We calculated the density and volume per atom of 9 crystals of space group R3m with GFN1-xTB. The calculations were run in tblite. The results are in the table. Unlike the other columns, the mean atomic mass is not calculated. It is taken from the formula.

| crystal | density (g/cm³) | volume per atom (Å³) | mean atomic mass (u) |
|---|---|---|---|
| Al3InAs2P2 | 3.738 | 22.6 | 50.9 |
| Ga7As6P | 4.828 | 23.8 | 69.2 |
| Al4As2PN | 3.260 | 19.3 | 37.8 |
| Ga4SbAsP2 | 4.580 | 24.4 | 67.2 |
| AlGa6As5P2 | 4.503 | 23.2 | 63.0 |
| Al2Ga3P5 | 3.152 | 22.0 | 41.8 |
| AlGa6As7 | 4.852 | 23.7 | 69.3 |
| Si2Ge5C3 | 4.597 | 16.4 | 45.5 |
| In4AsP3 | 4.834 | 26.9 | 78.4 |

Of all the crystals, In4AsP3 has the largest volume per atom (26.9 Å³). Si2Ge5C3 has the smallest volume per atom (16.4 Å³). There is a trend in the table. Crystals with a higher mean atomic mass tend to have a larger volume per atom. Compare AlGa6As7 with Ga4SbAsP2. The mean atomic mass is higher for AlGa6As7 (69.3 u) than for Ga4SbAsP2 (67.2 u). But the volume per atom of AlGa6As7 (23.7 Å³) is smaller than that of Ga4SbAsP2 (24.4 Å³).